### Density of states near the Fermi level and formation energy of crystals of 5 elements

The density of states near the Fermi level and formation energy listed here for 9 crystals of 5 elements are calculated values. We obtained them with PBE in VASP 6.6.1. Keep in mind that the mean atomic mass is fixed by the formula alone and is not a calculated result.

| crystal | structure | DOS within 0.2 eV of the Fermi level (states/eV per atom) | formation energy (eV/atom) | mean atomic mass (u) |
|---|---|---|---|---|
| Li2Ag2Sn2Sb3As | Fmm2 | 0.17 | -0.1628 | 90.7 |
| AlGaIn3Sb3N2 | Cm | 0.18 | 0.0162 | 83.4 |
| SrCaHfBiO6 | F-43m | 0.22 | -2.4137 | 61.1 |
| KTaFeBiO6 | P4mm | 0.37 | -1.5934 | 58.1 |
| AlGa2InAs2N2 | P3m1 | 0.19 | -0.0042 | 57.4 |
| LaNbAlPbO6 | F-43m | 0.54 | -2.5705 | 56.2 |
| BaSrZrNbO6 | P4mm | 0.23 | -3.0524 | 50.5 |
| KMgNbWO6 | F-43m | 0.27 | -2.1697 | 43.6 |
| SrCaZrFeO6 | F-43m | 0.36 | -2.5861 | 37.1 |

As a rule, the density of states near the Fermi level is lower where the mean atomic mass is higher. This is a tendency, not a strict law. KTaFeBiO6 and BaSrZrNbO6 are an example where the tendency fails: the mean atomic mass of KTaFeBiO6 is higher (58.1 u against 50.5 u), and still its density of states near the Fermi level, 0.37 states/eV per atom, is higher than the 0.23 states/eV per atom found for BaSrZrNbO6.

A further exception is LaNbAlPbO6. Its mean atomic mass is higher than that of KMgNbWO6 (56.2 u against 43.6 u), but its density of states near the Fermi level is higher (0.54 states/eV per atom against 0.27 states/eV per atom). The mean atomic mass is almost the same for KTaFeBiO6 (58.1 u) and AlGa2InAs2N2 (57.4 u), yet the density of states near the Fermi level differs clearly, 0.37 states/eV per atom against 0.19 states/eV per atom. Of the crystals listed, LaNbAlPbO6 has the highest density of states near the Fermi level (0.54 states/eV per atom) and Li2Ag2Sn2Sb3As the lowest (0.17 states/eV per atom).